**Worked example with films that contain lutetium: surface energy and mean nearest-neighbour distance**

Here we look at 10 films that contain lutetium. For each one, the table gives the surface energy and mean nearest-neighbour distance as calculated with PET-OMAD-S using UPET 0.3.1.

```
crystal            crystal structure    film  surface energy (J/m²)  mean nearest-neighbour distance (Å)
Lu2AlGaB8(010)                  Amm2  13.8 Å                   2.46                                 1.95
LuYO3(11-20)                   P-3m1   5.4 Å                   1.36                                 2.15
Lu2Pt2BiSb(11-20)                R3m   9.2 Å                   1.15                                 2.73
LuYPCl(11-20)                    R3m   5.9 Å                   0.96                                 2.67
LuYBiAs(11-20)                   R3m   4.2 Å                   0.85                                 2.77
BaLu2Zr(11-20)                 P-6m2   5.2 Å                   0.77                                 3.24
LuCuS2(11-20)                   P3m1   7.6 Å                   0.70                                 2.31
LuTe(10-10)                NiAs type  10.4 Å                   0.52                                 2.94
LuNbO4(110)                 I4_1/amd   7.6 Å                   0.43                                 1.90
LuF3(10-10)                    P-3m1   6.7 Å                   0.28                                 2.17
```

Within this table, knowing the surface energy of a crystal does not help to predict its mean nearest-neighbour distance in any clear way. A quick scan shows that the mean nearest-neighbour distance ranges from 1.90 Å for LuNbO4(110) up to 3.24 Å for BaLu2Zr(11-20).